## Table of volume per atom and density for crystals of two elements

The table below gives the volume per atom and density of 8 crystals of two elements, calculated with PET-OMAD-S in UPET 0.3.1. Unlike the other values, the mean atomic mass is fixed by the formula and was not calculated.

```
crystal               volume per atom (Å³)  mean atomic mass (u)  density (g/cm³)
Fe2Si5 (P4/mmm)                      12.86                 36.02            4.650
Mn2P (I4/mcm)                        10.47                 46.95            7.444
ZrC (P6_3/mmc)                       15.18                 51.62            5.648
OsB2 (Pmmn)                           9.04                 70.62           12.970
CuSe (wurtzite)                      19.65                 71.26            6.021
Ag2Se (antifluorite)                 20.70                 98.24            7.879
AuSn2 (fluorite)                     24.82                144.80            9.688
In5Bi3 (I4/mcm)                      27.87                150.13            8.946
```

Crystals with a higher mean atomic mass tend to have a larger volume per atom as well. The tendency does not hold for OsB2 and Fe2Si5. Here the crystal with the higher mean atomic mass, OsB2 (70.62 u against 36.02 u), has the smaller volume per atom (9.04 Å³ against 12.86 Å³). With mean atomic masses of 70.62 u and 71.26 u, OsB2 and CuSe are hardly distinguishable by mean atomic mass, yet the volume per atom is 9.04 Å³ for the one and 19.65 Å³ for the other.